# A table of energy above the bulk and minimum direct gap for sheets that contain molybdenum

We used the unnamed code with r2SCAN+D3(BJ) to calculate the energy above the bulk and minimum direct gap of 13 sheets that contain molybdenum. The table shows what came out.

| crystal | form | energy above the bulk (J/m²) | minimum direct gap (eV) |
|---|---|---|---|
| Mo2SeS3 | 4 layers | 0.491 | 0.4 |
| Mo3TeSeS4 | 3 layers | 0.477 | 0.7 |
| WMoTe4 | 4 layers | 0.441 | 1.0 |
| WMoSe3S | 3 layers | 0.483 | 1.0 |
| WMo2S6 | 3 layers | 0.477 | 1.1 |
| NbReMoS6 | 3 layers | 0.462 | 1.2 |
| WMoTe2S2 | single layer | 0.396 | 1.2 |
| Mo5Te2Se8 | single layer | 0.430 | 1.5 |
| MoTeS | single layer | 0.549 | 1.5 |
| W2Mo3Se7S3 | single layer | 0.444 | 1.7 |
| WMoO4 | 3 layers | 0.459 | 1.7 |
| MoS2 | 4 layers | 0.466 | 1.8 |
| CdMoTeO6 | single layer | 0.560 | 3.7 |

Comparing the minimum direct gap with the energy above the bulk does not show a clear pattern for these crystals. On average, the minimum direct gap is 1.2 eV for the 9 crystals that contain sulfur and 2.0 eV for the rest.